**A comparison of defect formation energy and maximum shift of a host atom for point defects in crystals that contain rhodium**

In the following table I have gathered the defect formation energy and maximum shift of a host atom of 14 point defects in crystals that contain rhodium, which were obtained from MACE-MPA-0 calculations carried out in MACE.

| crystal | crystal structure | defect | defect formation energy (eV) | max. shift of a host atom (Å) |
|---|---|---|---|---|
| ThRhSi3 | I4mm | Th interstitial, cell of 26 atoms | 6.49 | 1.7 |
| RhIr3O8 | P2/m | N interstitial, cell of 25 atoms | 3.82 | 0.9 |
| Rh | fcc | Rh interstitial, cell of 28 atoms | 7.64 | 0.4 |
| RhGe | P2_13 | Ge-on-Rh antisite, cell of 32 atoms | 3.80 | 0.2 |
| Rh3IrO8 | C2/m | Rh vacancy (site 2 of 2), cell of 23 atoms | 4.15 | 0.2 |
| Na2LiRh3O6 | C2/m | Rh-on-Na antisite, cell of 36 atoms | 4.62 | 0.1 |
| Al3NiPtRh | P4mm | Rh vacancy, cell of 23 atoms | 2.06 | 0.1 |
| Pt5Rh3 | I4/mmm | Pt vacancy (next to 8 Pt and 4 Rh), cell of 31 atoms | 1.04 | 0.1 |
| Al2Rh | P4/mmm | Rh vacancy, cell of 23 atoms | 0.67 | 0.1 |
| TaCo2Rh | P4/mmm | Co vacancy, cell of 31 atoms | 1.95 | 0.0 |
| RhRu11 | Amm2 | Ru vacancy (site 7 of 8), cell of 35 atoms | 2.74 | 0.0 |
| RhIrO4 | Cmmm | Ir-on-Rh antisite, cell of 24 atoms | 0.05 | 0.0 |
| ScRh | CsCl type | Rh vacancy, cell of 31 atoms | 2.36 | 0.0 |
| Pd2Rh | CdI2 type | Rh-on-Pd antisite, cell of 27 atoms | -0.04 | 0.0 |

There is a tendency in the table for a larger maximum shift of a host atom to go together with a higher defect formation energy, even if not every crystal fits it. Not all crystals fit this pattern, as the case of the Rh vacancy in Al2Rh and the Ru vacancy in RhRu11 shows: the maximum shift of a host atom of the Rh vacancy in Al2Rh is larger (0.1 Å against 0.0 Å), while its defect formation energy is lower (0.67 eV against 2.74 eV). Another case that goes against the trend involves the Ge-on-Rh antisite in RhGe and the Rh-on-Na antisite in Na2LiRh3O6, where the maximum shift of a host atom of the Ge-on-Rh antisite in RhGe (0.2 Å) is larger than that of the Rh-on-Na antisite in Na2LiRh3O6 (0.1 Å), while the defect formation energy of the Ge-on-Rh antisite in RhGe, at 3.80 eV, is lower than that of the Rh-on-Na antisite in Na2LiRh3O6, at 4.62 eV. The two ends of the range of defect formation energy are the Rh interstitial in Rh, with the highest defect formation energy of 7.64 eV, and the Rh-on-Pd antisite in Pd2Rh, with the lowest defect formation energy of -0.04 eV. Here the defects are neutral, with energies calculated for the exchange of atoms with the pure elements.